# Crystals that contain scandium: effective electron mass and band gap

We ran PBE calculations in VASP for 7 crystals that contain scandium, and the table gives their effective electron mass and band gap.

```
crystal	structure	electron mass (mₑ)	band gap (eV)
LuScO3	R32	2.760	4.3
ScAl2GaS6	R3	0.846	1.7
Ba2ScTaO6	Fm-3m	0.584	3.0
Y2Sc3In2N7	Imm2	0.313	1.0
YSc2GaN4	I4/mmm	0.307	0.5
Sc5InN6	P2/m	0.280	0.5
Sc10GaInN12	C2/m	0.260	0.4
```

LuScO3 tops the table in effective electron mass with 2.760 mₑ, while Sc10GaInN12 comes last with 0.260 mₑ. In most pairs, the crystal with the larger effective electron mass also has the larger band gap. An exception appears with ScAl2GaS6 (effective electron mass 0.846 mₑ, band gap 1.7 eV) and Ba2ScTaO6 (effective electron mass 0.584 mₑ, band gap 3.0 eV): the crystal with the larger effective electron mass, ScAl2GaS6, has the smaller band gap.